# Values of volume per atom, transverse speed of sound and Young's modulus for crystals of the CsCl type

Calculations with LDA in SIESTA gave volume per atom, transverse speed of sound and Young's modulus for 9 crystals of the CsCl type. The table collects the results.

\begin{tabular}{lrrr}
\hline
crystal & volume per atom (Å³) & transverse speed of sound (km/s) & Young's modulus (GPa) \\
\hline
AuSn & 20.612 & 0.993 & 36.24 \\
TaW & 16.183 & 2.207 & 246.64 \\
ScRh & 15.748 & 2.883 & 172.89 \\
NiSn & 15.157 & 1.087 & 33.57 \\
GaPd & 14.063 & 1.736 & 88.68 \\
AlPd & 13.767 & 2.691 & 157.58 \\
AlRh & 12.874 & 3.553 & 273.11 \\
ZnRh & 12.772 & 2.981 & 254.81 \\
MnSi & 10.413 & 4.255 & 310.47 \\
\hline
\end{tabular}

The volume per atom and the transverse speed of sound tend to move in opposite directions in this table. One exception is TaW. Its volume per atom of 16.183 Å³ exceeds the 15.157 Å³ of NiSn. Its transverse speed of sound, 2.207 km/s, is nevertheless higher than the 1.087 km/s of NiSn. The comparison of ScRh with GaPd gives one more exception. The volume per atom is 15.748 Å³ for ScRh and 14.063 Å³ for GaPd, so ScRh has the larger value. The transverse speed of sound is 2.883 km/s for ScRh and 1.736 km/s for GaPd, which makes it higher for ScRh. At 20.612 Å³, AuSn has the largest volume per atom in the table. At the other end stands MnSi, with 10.413 Å³.